Calculated work function and surface energy for films that contain lead

The table below lists the work function and surface energy of 10 films that contain lead, calculated with PBEsol in GPAW.

```
crystal          crystal structure    film  work function (eV)  surface energy (J/m²)
Y2Pd2Pb(100)                P4/mbm   7.7 Å               3.269                   1.33
YGaPb(10-10)                 P-62m   6.6 Å               3.592                   0.88
Li2AgPb(110)                 F-43m   9.4 Å               4.050                   0.71
PtPb(11-20)              NiAs type   4.3 Å               4.221                   0.69
SnPb2Se3(11-20)              P-3m1   6.4 Å               4.120                   0.56
RhPb(110)                CsCl type   9.4 Å               4.284                   0.48
MgPb(001)                     Pmma   5.3 Å               4.061                   0.48
GeSn2Pb(11-20)                P3m1   6.7 Å               4.577                   0.47
PbS(11-20)               NiAs type  10.2 Å               4.265                   0.46
PbTe(100)                NiAs type   6.7 Å               4.462                   0.46
```

- Crystals with a higher surface energy mostly had a smaller work function, though not in every case.
- PtPb(11-20) and MgPb(001) went against the tendency. The surface energy was higher for PtPb(11-20) (0.69 J/m²) than for MgPb(001) (0.48 J/m²), while the work function of PtPb(11-20) (4.221 eV) was larger than that of MgPb(001) (4.061 eV).
- GeSn2Pb(11-20) came out with the largest work function, 4.577 eV, while Y2Pd2Pb(100) had the smallest work function, 3.269 eV.